# Formation energy and mean nearest-neighbour distance of crystals that contain titanium

We collect here the formation energy and mean nearest-neighbour distance of 16 crystals that contain titanium. PET-OMat-S calculations in UPET 0.3.1 provide every value.

```
crystal      structure  formation energy (eV/atom)  mean nearest-neighbour distance (Å)
TiAl3             Pmm2                       -0.24                               2.7831
TiCrSb2          P-3m1                       -0.16                               2.7517
TiNbRu2        Heusler                       -0.45                               2.7137
Ti6TaCu4Mo      I4/mmm                       -0.05                               2.6931
TiAl2Ni         Pmc2_1                       -0.35                               2.6488
ZrHfTi2Si8        C222                       -0.50                               2.5987
ZrTiSi2         Pmc2_1                       -0.82                               2.5469
TiNbAl2Co4        R-3m                       -0.52                               2.5346
TiCuS2           P-3m1                       -0.89                               2.4852
TiS               R-3m                       -1.34                               2.4417
TiTa2CN2         P-6m2                       -1.02                               2.2140
Hf3Ti2CN4          R3m                       -1.63                               2.2127
Hf4TiCrC2N4       Amm2                       -1.31                               2.1634
ScTiN2            P4mm                       -1.85                               2.1416
ZrTi3NbN5         I4mm                       -1.58                               2.1182
Ti4VCN4            R3m                       -1.49                               2.1058
```

- The table shows a tendency for the formation energy to increase along with the mean nearest-neighbour distance.
- Compare TiAl3 with Ti6TaCu4Mo: the mean nearest-neighbour distance of TiAl3, 2.7831 Å, exceeds that of Ti6TaCu4Mo, 2.6931 Å, yet the formation energy of TiAl3, -0.24 eV/atom, is lower than the -0.05 eV/atom of Ti6TaCu4Mo.
- A further exception involves Hf3Ti2CN4 and Ti4VCN4. The mean nearest-neighbour distance of Hf3Ti2CN4 is larger than that of Ti4VCN4 (2.2127 Å versus 2.1058 Å), but the formation energy of Hf3Ti2CN4, at -1.63 eV/atom, is lower than the -1.49 eV/atom of Ti4VCN4.
- Of all entries, TiAl3 shows the largest mean nearest-neighbour distance (2.7831 Å), while Ti4VCN4 shows the smallest (2.1058 Å).

Whether all of these crystals can be made is a question that calculations of this kind do not answer, and some of them exist only on paper.